We report the Young's modulus and elastic constant C33 of 16 crystals of space group I4mm, calculated at the PBE level with the unnamed plane-wave code.

| crystal | Young's modulus (GPa) | C33 (GPa) |
|---|---|---|
| Ca4BiPO | 83 | 87.67 |
| LaAl3Pt | 114 | 151.35 |
| Li3AgBrCl3 | 27 | 24.87 |
| YTaGa6 | 132 | 122.40 |
| HfPdBi | 68 | 94.08 |
| Ca4BiSbO | 72 | 59.78 |
| MoSiGe | 352 | 385.37 |
| WSiGe | 367 | 414.30 |
| HfPtBi | 81 | 98.95 |
| AlCuAg | 85 | 135.35 |
| LaAl3Pd | 108 | 133.75 |
| La4BiSb | 69 | 100.70 |
| Ca4BiAsO | 81 | 80.57 |
| ZrHfCrN3 | 346 | 438.45 |
| ZrTiPb2O6 | 59 | 27.06 |
| CuAg2Mo2 | 147 | 200.70 |

As a general tendency, the Young's modulus is higher in crystals whose elastic constant C33 is higher. Compare La4BiSb and Ca4BiPO: the elastic constant C33 is higher for La4BiSb (100.70 GPa against 87.67 GPa), while the Young's modulus of La4BiSb is lower (69 GPa against 83 GPa). HfPdBi and Ca4BiSbO do not follow the tendency either, since HfPdBi has the higher elastic constant C33 (94.08 GPa vs. 59.78 GPa) while its Young's modulus is lower than that of Ca4BiSbO (68 GPa vs. 72 GPa).